**Crystals that contain iridium compared by density, longitudinal speed of sound and shear modulus**

The table below lists the density, longitudinal speed of sound and shear modulus of 9 crystals that contain iridium, as calculated with MACE-MPA-0 in MACE.

| crystal | structure | density (g/cm³) | longitudinal speed of sound (km/s) | shear modulus (GPa) |
|---|---|---|---|---|
| Al2RhIr | P4/mmm | 10.7 | 5.9 | 108.13 |
| TiAlCoIr | Pmmm | 10.0 | 5.6 | 71.40 |
| Ta2Co5Ir | Amm2 | 13.8 | 5.4 | 104.98 |
| Fe2Ni4Ir3 | Imm2 | 13.6 | 5.3 | 106.65 |
| NiPtIr2Si4 | Pm | 11.0 | 5.2 | 87.61 |
| PdIrSi2 | Pmc2_1 | 10.0 | 5.2 | 73.83 |
| TaAl2Ir | I-4m2 | 11.6 | 5.0 | 58.21 |
| NiIrGe2 | Pmc2_1 | 11.1 | 4.6 | 62.22 |
| NiIrSiGe | Pmm2 | 10.8 | 4.3 | 37.72 |

A higher longitudinal speed of sound is, for the most part, accompanied by a higher shear modulus. One departure concerns TiAlCoIr and Fe2Ni4Ir3. With a longitudinal speed of sound of 5.6 km/s, TiAlCoIr exceeds Fe2Ni4Ir3 (5.3 km/s), while its shear modulus, at 71.40 GPa, is lower than that of Fe2Ni4Ir3, at 106.65 GPa. The shear modulus is highest for Al2RhIr, at 108.13 GPa, and lowest for NiIrSiGe, at 37.72 GPa.